Listed below are the surface energy and work function of 13 films with (001) faces that contain antimony, as calculated with PBEsol in GPAW.

\begin{tabular}{lrrrr}
\hline
crystal & crystal structure & film & surface energy (J/m²) & work function (eV) \\
\hline
SbTe2I(001) & Pmma & 17.0 Å & 0.18 & 5.0 \\
Ni2PdSb4(001) & C2/m & 15.9 Å & 0.62 & 4.6 \\
Co2SbAsSe2(001) & P2\_1 & 5.8 Å & 0.90 & 4.5 \\
Ni3Sb4(001) & C2/m & 15.7 Å & 0.62 & 4.5 \\
Ni3Sn2Sb2(001) & C2/m & 15.3 Å & 0.87 & 4.5 \\
AuSb2(001) & Pa-3 & 13.3 Å & 0.49 & 4.5 \\
GeSb(001) & rock salt & 8.6 Å & 0.43 & 4.4 \\
CrSb2(001) & Pnnm & 7.8 Å & 0.99 & 4.3 \\
SnSb(001) & rock salt & 15.2 Å & 0.37 & 4.3 \\
YSb(001) & rock salt & 15.3 Å & 0.65 & 4.1 \\
MgSb2(001) & P2\_1/m & 8.4 Å & 0.45 & 3.9 \\
BiSb(001) & P2/c & 6.4 Å & 0.27 & 3.8 \\
Ba2BiSb2(001) & Immm & 10.0 Å & 0.71 & 1.5 \\
\hline
\end{tabular}

The surface energy is highest for CrSb2(001) (0.99 J/m²) and lowest for SbTe2I(001) (0.18 J/m²). In this table, the surface energy and the work function show no clear relation.